Calculated maximum atomic spin moment and band gap of crystals of space group I4/m

The table lists the maximum atomic spin moment and band gap of 6 crystals of space group I4/m, calculated with PBEsol in CP2K. Structural relaxation preceded these calculations and was carried out with r2SCAN. Unlike the other columns, the mean atomic mass follows directly from the formula.

| crystal | max. spin moment of an atom (μB) | band gap (eV) | mean atomic mass (u) |
|---|---|---|---|
| Sr2NiSeO6 | 1.63 | 0.0 | 40.9 |
| Sr2NiMoO6 | 1.67 | 0.8 | 42.6 |
| Sr2HfRuO6 | 1.53 | 0.0 | 55.1 |
| Co4W | 1.21 | 0.0 | 83.9 |
| Sr2NiSO6 | 1.67 | 0.0 | 36.2 |
| Sr2NiTeO6 | 1.68 | 0.3 | 45.8 |

As a rule, though with exceptions, the crystals with a larger maximum atomic spin moment also have a larger band gap. The tendency does not hold for Sr2NiTeO6 and Sr2NiMoO6. Although Sr2NiTeO6 has the larger maximum atomic spin moment, 1.68 μB compared with 1.67 μB, its band gap of 0.3 eV is smaller than the 0.8 eV of Sr2NiMoO6. The maximum atomic spin moment of Sr2NiMoO6 (1.67 μB) is close to that of Sr2NiTeO6 (1.68 μB), whereas the band gap differs markedly, at 0.8 eV and 0.3 eV.

These calculations do not establish whether all of the crystals can be made. Some of them exist only on paper.